### Crystals of two elements: minimum direct gaps

This table gives 6 crystals of two elements with their minimum direct gaps, calculated in VASP 6.6.1 with TASK. Geometries come from an earlier relaxation with r2SCAN+D3(BJ). Mean atomic mass is taken from the formula alone.

| crystal | structure | mean atomic mass (u) | minimum direct gap (eV) |
|---|---|---|---|
| HfO2 | CdI2 type | 70.16 | 6.402 |
| GeO2 | CdI2 type | 34.88 | 5.340 |
| SnO | Pmn2_1 | 67.35 | 3.184 |
| HfS2 | R-3m | 80.87 | 2.917 |
| WS2 | R3m | 82.65 | 2.065 |
| NiO2 | CdI2 type | 30.23 | 1.518 |

Minimum direct gap is largest for HfO2 (6.402 eV) and smallest for NiO2 (1.518 eV). Between minimum direct gap and mean atomic mass the table shows no evident link.